# Maximum gap near the Fermi level and maximum atomic spin moment of point defects in crystals that contain magnesium

For each of 18 point defects in crystals that contain magnesium, the table shows the maximum gap near the Fermi level and maximum atomic spin moment. These figures were computed with HSEsol, using VASP. The structures come from an earlier relaxation with PBE.

| crystal | crystal structure | defect | max. gap near the Fermi level (eV) | max. spin moment of an atom (μB) |
|---|---|---|---|---|
| Mg2AsI | R3m | As vacancy, cell of 27 atoms | 1.9 | 0.02 |
| MgHgS2 | R3m | Mg vacancy, cell of 27 atoms | 1.3 | 0.16 |
| Mg2GeSnO6 | R3 | Bi-doped, cell of 40 atoms | 1.6 | 0.18 |
| MgO | zinc blende | Li-doped, cell of 32 atoms | 4.5 | 0.18 |
| MgZn3Te4 | P-43m | Mg vacancy, cell of 31 atoms | 1.5 | 0.19 |
| Mg3HgO4 | Cmmm | Hg vacancy, cell of 31 atoms | 1.7 | 0.23 |
| Mg2ZnO3 | P-3m1 | Zn vacancy, cell of 23 atoms | 4.3 | 0.26 |
| Mg3ZnO4 | R-3m | Mg vacancy (site 2 of 2), cell of 31 atoms | 4.2 | 0.26 |
| MgTe | wurtzite | Mg vacancy, cell of 35 atoms | 2.4 | 0.29 |
| Mg2SeS | P3m1 | Sb-doped, cell of 36 atoms | 1.5 | 0.32 |
| Mg2SiGeN4 | Pc | C-doped, cell of 32 atoms | 2.4 | 0.36 |
| MgCdTe2 | P3m1 | Bi-doped, cell of 36 atoms | 1.0 | 0.36 |
| Mg3Zn2O5 | C2/m | Zn vacancy, cell of 29 atoms | 3.5 | 0.40 |
| MgSiO3 | C2/m | Ag-doped, cell of 30 atoms | 2.6 | 0.45 |
| MgF2 | P4_2/mnm | Mg vacancy, cell of 23 atoms | 7.6 | 0.46 |
| MgZnO2 | P3m1 | 4.17% N | 1.8 | 0.46 |
| MgZn5O6 | Cm | Zn vacancy (site 4 of 5), cell of 23 atoms | 1.7 | 0.49 |
| MgCdS2 | P3m1 | Mn-doped, cell of 36 atoms | 2.8 | 4.44 |

Sorted by maximum gap near the Fermi level, the crystals show no orderly pattern in their maximum atomic spin moments. At one end of the maximum atomic spin moment column stands Mn-doped MgCdS2 with 4.44 μB. At the other end stands the As vacancy in Mg2AsI with 0.02 μB.